## Table of band gaps for crystals of space group P-3m1

This entry covers 14 crystals of space group P-3m1. Their band gaps come from HSE06 calculations run in VASP. Each crystal structure had first been relaxed with r2SCAN, and these calculations build on that. Unlike the other columns, the mean atomic mass is not computed but simply read off from the formula.

| crystal | mean atomic mass (u) | band gap (eV) |
|---|---|---|
| Hf2N2O | 80.20 | 2.8 |
| TiNb | 70.39 | 0.0 |
| Al3Pd2 | 58.76 | 0.0 |
| AlAuS2 | 72.02 | 1.4 |
| SrCd2Bi2 | 146.08 | 0.0 |
| CaAl2C2 | 23.61 | 1.6 |
| Sr2CaS3 | 51.92 | 3.4 |
| Cd3Se2S | 87.87 | 0.5 |
| Al3Cu2 | 41.61 | 0.0 |
| LuYN2 | 72.97 | 1.0 |
| SnPb2Se3 | 128.34 | 0.5 |
| BaSr2Zr3O9 | 48.68 | 4.8 |
| AlInCu2O4 | 41.61 | 2.1 |
| Al3Co2 | 39.76 | 0.0 |

Sorting the crystals by band gap does not bring any clear order into the mean atomic mass. On average, the band gap comes to 3.2 eV for the 3 crystals that contain oxygen and to 0.8 eV for the remaining ones.